# Crystals of three elements: transverse speed of sound and elastic constant C44

Consider 6 crystals of three elements. For each of them, transverse speed of sound and elastic constant C44 were calculated with SevenNet-l3i5, using SevenNet 0.13.0, and the results are collected in the table.

```
crystal      structure  transverse speed of sound (km/s)  C44 (GPa)
TaCuIr2         P4/mmm                              2.09       89.8
GaAlAs2          P-4m2                              2.62       38.0
GeSeS           P4/mbm                              2.05       16.4
Mg4MnS5           P3m1                              2.83       16.4
ZnAlAu    half-Heusler                              1.00        9.6
Cs2Pb3Bi          R-3m                              0.99        6.7
```

Of all entries, TaCuIr2 shows the highest elastic constant C44 (89.8 GPa), while Cs2Pb3Bi shows the lowest (6.7 GPa). Elastic constant C44 and transverse speed of sound tend to move together here, a higher elastic constant C44 mostly coming with a higher transverse speed of sound. Compare TaCuIr2 with Mg4MnS5. With 89.8 GPa against 16.4 GPa, TaCuIr2 has the higher elastic constant C44, and still its transverse speed of sound is lower: 2.09 km/s against 2.83 km/s.